**Computed density, effective hole mass, effective electron mass and volume per atom of crystals of space group Cmmm**

All values in the table come from PBE calculations in CP2K 2026.2, and they cover the density, effective hole mass, effective electron mass and volume per atom of 8 crystals of space group Cmmm.

| crystal | density (g/cm³) | hole mass (mₑ) | electron mass (mₑ) | volume per atom (Å³) |
|---|---|---|---|---|
| Si3SnO8 | 5.001 | 1.439 | 0.3 | 9.157 |
| YScAl2N4 | 4.517 | 0.272 | 0.3 | 11.205 |
| ZrGeO4 | 5.423 | 1.788 | 0.3 | 11.629 |
| Sc3InN4 | 5.320 | 0.437 | 0.3 | 11.928 |
| ScSbO4 | 5.125 | 1.731 | 0.3 | 12.459 |
| GeTeO4 | 5.786 | 0.541 | 1.0 | 12.639 |
| Zr2HfSn3O9 | 6.564 | 0.415 | 0.3 | 14.522 |
| BiSbO4 | 7.155 | 0.727 | 0.4 | 15.268 |

BiSbO4 has the largest volume per atom in the table, at 15.268 Å³, and Si3SnO8 the smallest, at 9.157 Å³. Crystals with a larger volume per atom mostly have a higher density as well, though not in every case. ScSbO4 and ZrGeO4 go the other way. The volume per atom is 12.459 Å³ for ScSbO4 and 11.629 Å³ for ZrGeO4, so larger for ScSbO4, but the density of ScSbO4 is lower, 5.125 g/cm³ against 5.423 g/cm³. Density is the mean atomic mass divided by the volume per atom. With the mass in u and the volume in Å³, multiplying by 1.6605 gives g/cm³.

Since PBE usually gives slightly larger volumes than measured, the densities come out slightly too low.